Table: lattice parameter c, density and density of states near the Fermi level, crystals of space group P6/mmm that contain palladium

Table of lattice parameter c, density and density of states near the Fermi level, calculated with PBEsol in SIESTA 5.4.2, covering 6 crystals of space group P6/mmm that contain palladium.

```
crystal   c (Å)  density (g/cm³)  DOS within 0.2 eV of the Fermi level (states/eV per atom)
LaGa3Pd2  4.288             8.59                                                      0.396
LaPd2Ge3  4.249             8.40                                                      0.397
CaPd5     4.387             9.09                                                      0.881
SrPd5     4.349             9.52                                                      0.909
BaPd5     4.317             9.91                                                      0.936
NiPd      4.173             9.53                                                      1.598
```

Of all entries, BaPd5 shows the highest density (9.91 g/cm³) and LaPd2Ge3 the lowest (8.40 g/cm³). In crystals whose density of states near the Fermi level is higher, the density is mostly higher.

Compare LaPd2Ge3 with LaGa3Pd2: LaPd2Ge3 has the higher density of states near the Fermi level (0.397 states/eV per atom against 0.396 states/eV per atom) but the lower density (8.40 g/cm³ against 8.59 g/cm³). Moving one element down its group gives CaPd5 9.09 g/cm³, SrPd5 9.52 g/cm³, BaPd5 9.91 g/cm³, a rise in the density at every step.